Using SevenNet-0+D3(BJ) in SevenNet, we obtained the Debye temperature, Poisson's ratio, Young's modulus and density of 7 crystals that contain sulfur. The table shows them.

| crystal | structure | elastic Debye temperature (K) | Poisson's ratio | Young's modulus (GPa) | density (g/cm³) |
|---|---|---|---|---|---|
| Ba2Hf2S3O3 | Fmmm | 374 | 0.28 | 155.96 | 6.664 |
| BaHfS3 | cubic perovskite | 285 | 0.30 | 89.76 | 5.589 |
| ZnIn2Se2S2 | Cmm2 | 211 | 0.31 | 43.97 | 4.843 |
| Bi4S4I3Cl | Pm | 128 | 0.32 | 24.15 | 6.639 |
| ZnBe2Cd3S6 | P1 | 301 | 0.34 | 68.02 | 4.270 |
| LiBS2 | I-42d | 414 | 0.35 | 57.37 | 2.329 |
| MgCdS2 | R3m | 262 | 0.36 | 48.39 | 3.520 |

The density is highest for Ba2Hf2S3O3, at 6.664 g/cm³, and lowest for LiBS2, at 2.329 g/cm³. A trend links the two properties. When the density is higher, the Poisson's ratio is usually lower. Bi4S4I3Cl and BaHfS3 go against this trend. The density of Bi4S4I3Cl is higher (6.639 g/cm³ against 5.589 g/cm³). Yet its Poisson's ratio is higher: 0.32 against 0.30.